Calculated mean nearest-neighbour distance and density of states near the Fermi level for crystals of three elements

I ran r2SCAN+SOC calculations in the unnamed plane-wave code for 11 crystals of three elements, and the table collects their mean nearest-neighbour distance and density of states near the Fermi level.

```
crystal  structure  mean nearest-neighbour distance (Å)  DOS within 0.2 eV of the Fermi level (states/eV per atom)
TiMoN2    P6_3/mmc                                 2.15                                                      0.593
W3Mo2C5      P-6m2                                 2.20                                                      0.164
Hf3TaC4      Pm-3m                                 2.29                                                      0.178
HfTa2C3     I4/mmm                                 2.23                                                      0.273
TiTaAl4       Amm2                                 2.72                                                      0.391
TiTaCu2    Heusler                                 2.66                                                      1.135
TaNbC2        R-3m                                 2.23                                                      0.330
ZrNbC2        R-3m                                 2.28                                                      0.308
V2GaC          R3m                                 2.18                                                      0.526
Ta3WSi2       Fmm2                                 2.58                                                      0.636
Hf2WC3      I4/mmm                                 2.22                                                      0.339
```

- Of all entries, TiTaCu2 has the highest density of states near the Fermi level, at 1.135 states/eV per atom, and W3Mo2C5 has the lowest, at 0.164 states/eV per atom.
- Knowing the density of states near the Fermi level of a crystal here tells you little about its mean nearest-neighbour distance.
- The 7 crystals that contain carbon have a mean density of states near the Fermi level of 0.303 states/eV per atom. The others average 0.689 states/eV per atom.